Calculations with PBE, run in VASP, provide the density, volume per atom and band gap of the 6 crystals that contain zinc listed below. Calculations with PBE tend to give band gaps below the measured values.

| crystal | density (g/cm³) | volume per atom (Å³) | band gap (eV) |
|---|---|---|---|
| Mg2ZnIn (Imm2) | 4.411 | 21.532 | 0.00 |
| Zn2Cd3Hg2Te7 (R3m) | 6.061 | 34.486 | 0.00 |
| Zn4Cu (C2/m) | 7.650 | 14.112 | 0.00 |
| ZnIn3Pt2 (R3m) | 10.278 | 21.543 | 0.00 |
| ZnGa2Ir2 (I4/mmm) | 12.244 | 15.983 | 0.00 |
| Zn4CdO5 (Cm) | 5.710 | 13.201 | 0.32 |

As a rule, those crystals whose volume per atom is larger have a band gap that is smaller. At the upper end of the range of volumes per atom stands Zn2Cd3Hg2Te7 with 34.486 Å³, and at the lower end Zn4CdO5 with 13.201 Å³.